The table below gives the refractive index at 589 nm, extinction coefficient at 589 nm and formation energy of 11 crystals of space group Amm2. All values were obtained from PBEsol calculations carried out in GPAW 26.7.0.

```
crystal        refractive index at 589 nm  extinction coefficient at 589 nm  formation energy (eV/atom)
In12FeOs3                             4.8                               1.8                      0.0189
AlAgTe2                               3.4                               0.7                     −0.1985
Zn2Cu4GeSnSe8                         3.1                               0.8                     −0.3478
Zn2Cu4SiGeSe8                         3.1                               0.8                     −0.3576
AlAgSe2                               3.0                               0.5                     −0.4358
Zr2TiTaN2                             3.2                               2.7                     −1.2990
Zr2HfTiN2                             3.1                               2.5                     −1.3736
Ba3PbO4                               2.7                               0.0                     −2.2197
Ba3SnO4                               2.7                               0.0                     −2.2805
NbTlF8                                1.8                               0.0                     −2.5456
TaTlF8                                1.8                               0.0                     −2.5774
```

A higher formation energy is, on the whole, accompanied by a higher refractive index at 589 nm. This tendency is not without exceptions. Zn2Cu4GeSnSe8 has a higher formation energy than Zr2TiTaN2 (−0.3478 eV/atom against −1.2990 eV/atom), yet its refractive index at 589 nm is lower (3.1 against 3.2).